Quantum ESPRESSO was used with PBEsol to calculate the elastic constants C12 of 13 crystals that contain nickel. The table gives the results. Mean atomic mass depends only on the formula. It is not a result of the calculations.

| crystal | mean atomic mass (u) | C12 (GPa) |
|---|---|---|
| NiSb2O6 (P-31m) | 44.2 | 149 |
| MgNi3Si (Pm-3m) | 45.7 | 25 |
| Fe2Ni (antifluorite) | 56.8 | 144 |
| ScNiBi (half-Heusler) | 104.2 | 57 |
| NiN (zinc blende) | 36.4 | 230 |
| Al2NiRh (P4/mmm) | 53.9 | 148 |
| NiW3 (Cu3Au type) | 152.6 | 270 |
| ScNiP (half-Heusler) | 44.9 | 93 |
| NiRu2 (P6_3/mmc) | 86.9 | 215 |
| Al3Ni4Pt (Im-3m) | 63.8 | 199 |
| Al2NiRu (P4/mmm) | 53.4 | 143 |
| NiSe (rock salt) | 68.8 | 90 |
| Cd3Ni (Cu3Au type) | 99.0 | 87 |

The mean atomic mass and the elastic constant C12 are not clearly related here. In elastic constant C12, NiW3 leads the table with 270 GPa. MgNi3Si comes last with 25 GPa.